Below are the elastic constant C44, minimum optical phonon frequency, effective electron mass and elastic constant C12 of 10 crystals that contain phosphorus. The values are results of PBEsol calculations carried out with the unnamed plane-wave code.

```
crystal           C44 (GPa)  min. optical phonon at Γ (cm⁻¹)  electron mass (mₑ)  C12 (GPa)
Zn2SiGeP4 (I-4)          69                             96.8               0.480      61.62
SrLiP (P-62m)            43                             99.0               0.343      27.54
Ga2CuPS2 (I-4m2)         54                             77.3               0.115      37.88
Al3GaInP5 (R3m)          38                             50.2               0.352      52.13
Cu3PS4 (I-42m)           51                             73.3               0.520      76.82
Ca6As3P (R-3m)           20                             37.5               0.560      27.92
Ga7As6P (R3)             40                             81.2               0.037      42.27
GaIn2P3 (P3m1)           32                             48.7               0.068      45.14
BaLiP (P-62m)            31                             74.2               0.363      33.47
AgPN2 (I-42d)           105                             94.7               0.454     129.97
```

No clear relation between the elastic constant C12 and the effective electron mass can be seen in this table. The effective electron mass ranges from 0.037 mₑ for Ga7As6P to 0.560 mₑ for Ca6As3P. For the 4 crystals that contain gallium, the mean effective electron mass is 0.143 mₑ. The rest have a mean of 0.453 mₑ.